# Calculated band gaps of crystals that contain oxygen

The table lists the band gaps of 16 crystals that contain oxygen, calculated with PBEsol in FLEUR. Structural relaxation was carried out earlier with a separate method, PBE. The calculations do not provide the mean atomic mass. It is obtained from the formula of each crystal.

| crystal | structure | mean atomic mass (u) | band gap (eV) |
|---|---|---|---|
| La2AlGaO6 | R-3 | 47.05 | 4.274 |
| Y2O3 | P-3m1 | 45.16 | 4.066 |
| LaLuO3 | P3m1 | 72.38 | 3.999 |
| HfSi2GeO8 | P-1 | 36.27 | 2.430 |
| TaAlO4 | I-4m2 | 45.32 | 2.310 |
| GaBi3O6 | R3 | 79.27 | 2.178 |
| MgZnO2 | Pmc2_1 | 30.42 | 1.944 |
| ZrHfGe2O8 | C2/m | 45.25 | 1.326 |
| MgZn3O4 | Pmn2_1 | 35.56 | 1.083 |
| Rb2O | R-3m | 62.31 | 0.218 |
| CuBiSeO | P4/nmm | 91.87 | 0.200 |
| K2NbBiO6 | Fm-3m | 47.61 | 0.161 |
| YTiAl2O6 | P-3m1 | 28.67 | 0.000 |
| CoO | R-3m | 37.47 | 0.000 |
| BaSrRu2O6 | Fm-3m | 52.31 | 0.000 |
| WGeO4 | P4/mmm | 53.41 | 0.000 |

Y2O3 and ZrHfGe2O8 have nearly the same mean atomic mass, 45.16 u and 45.25 u, but their band gap differs clearly, 4.066 eV against 1.326 eV. The band gap does not follow the mean atomic mass in any clear way here.